## Results for crystals of two elements: bulk modulus, mean nearest-neighbour distance, elastic constant C44 and minimum optical phonon frequency

We calculated bulk modulus, mean nearest-neighbour distance, elastic constant C44 and minimum optical phonon frequency for 9 crystals of two elements with PET-OMAD-S in UPET 0.3.1, and the results are collected in the table below.

```
crystal   structure  bulk modulus (GPa)  mean nearest-neighbour distance (Å)  C44 (GPa)  min. optical phonon at Γ (cm⁻¹)
NbRe2     CdI2 type               291.4                                2.705      85.36                           119.65
BaGa2        P4/nmm                24.1                                2.931      13.35                            64.13
Al3Cu          R-3m                84.8                                2.636      26.89                           103.10
TiIn         P4/mmm                97.6                                2.957      83.56                           168.40
CuAg3    Cu3Au type               123.5                                2.790      57.25                           114.77
NaGe3    Cu3Au type                52.5                                2.982      21.34                           -91.60
ReO3      ReO3 type               246.6                                1.874      72.36                           358.28
Si5Pb3          R3m                53.4                                2.487      21.03                            28.46
Li3Zn         Fm-3m                25.1                                2.741      20.43                           180.65
```

The elastic constant C44 is highest for NbRe2, at 85.36 GPa, and lowest for BaGa2, at 13.35 GPa. Sorting by elastic constant C44 mostly sorts by bulk modulus as well: crystals with a higher elastic constant C44 generally show a higher bulk modulus. TiIn and CuAg3 are a case where it does not hold. TiIn has 83.56 GPa for elastic constant C44 and CuAg3 has 57.25 GPa, yet the bulk modulus of TiIn is lower, at 97.6 GPa against 123.5 GPa. If a frequency in the table is negative, it is really an imaginary frequency, and the structure it belongs to is not stable in this form.